# Calculated mean nearest-neighbour distance and minimum direct gap for crystals that contain sodium

Each row is one of 13 crystals that contain sodium, with its calculated mean nearest-neighbour distance and minimum direct gap. The method was r2SCAN, and the program was VASP.

```json
[
  {"crystal": "NaCdP", "structure": "P6_3mc", "mean nearest-neighbour distance (Å)": 2.656, "minimum direct gap (eV)": 0.533},
  {"crystal": "NaNbO3", "structure": "P4mm", "mean nearest-neighbour distance (Å)": 2.029, "minimum direct gap (eV)": 3.056},
  {"crystal": "NaF", "structure": "rock salt", "mean nearest-neighbour distance (Å)": 2.291, "minimum direct gap (eV)": 7.366},
  {"crystal": "NaLiY2Se4", "structure": "Cm", "mean nearest-neighbour distance (Å)": 2.801, "minimum direct gap (eV)": 1.930},
  {"crystal": "NaTaO3", "structure": "Fd-3m", "mean nearest-neighbour distance (Å)": 2.109, "minimum direct gap (eV)": 3.597},
  {"crystal": "NaTlO2", "structure": "R-3m", "mean nearest-neighbour distance (Å)": 2.342, "minimum direct gap (eV)": 1.151},
  {"crystal": "NaPF4", "structure": "R-3m", "mean nearest-neighbour distance (Å)": 2.067, "minimum direct gap (eV)": 3.412},
  {"crystal": "Na4ZnAsP", "structure": "R3m", "mean nearest-neighbour distance (Å)": 2.633, "minimum direct gap (eV)": 1.309},
  {"crystal": "NaAu2Br2Cl", "structure": "P3m1", "mean nearest-neighbour distance (Å)": 2.814, "minimum direct gap (eV)": 0.297},
  {"crystal": "Na2AlGaTe4", "structure": "Pc", "mean nearest-neighbour distance (Å)": 2.740, "minimum direct gap (eV)": 2.213},
  {"crystal": "Na3YMgSe4", "structure": "P-43m", "mean nearest-neighbour distance (Å)": 2.726, "minimum direct gap (eV)": 2.991},
  {"crystal": "Na3Bi", "structure": "Fm-3m", "mean nearest-neighbour distance (Å)": 3.292, "minimum direct gap (eV)": 0.265},
  {"crystal": "NaTaSO2", "structure": "P4/mmm", "mean nearest-neighbour distance (Å)": 2.229, "minimum direct gap (eV)": 1.731}
]
```

At the top for mean nearest-neighbour distance stands Na3Bi, with 3.292 Å. At the bottom stands NaNbO3, with 2.029 Å. Minimum direct gap and mean nearest-neighbour distance run in opposite directions, as a rule. A larger minimum direct gap mostly comes with a smaller mean nearest-neighbour distance. Exceptions exist. Take Na2AlGaTe4: its minimum direct gap, 2.213 eV, is larger than that of NaTlO2, 1.151 eV. Yet its mean nearest-neighbour distance, 2.740 Å, is larger than that of NaTlO2, 2.342 Å. NaF and NaNbO3 are another exception. NaF has the larger minimum direct gap, 7.366 eV against 3.056 eV. Yet its mean nearest-neighbour distance is larger, 2.291 Å against 2.029 Å.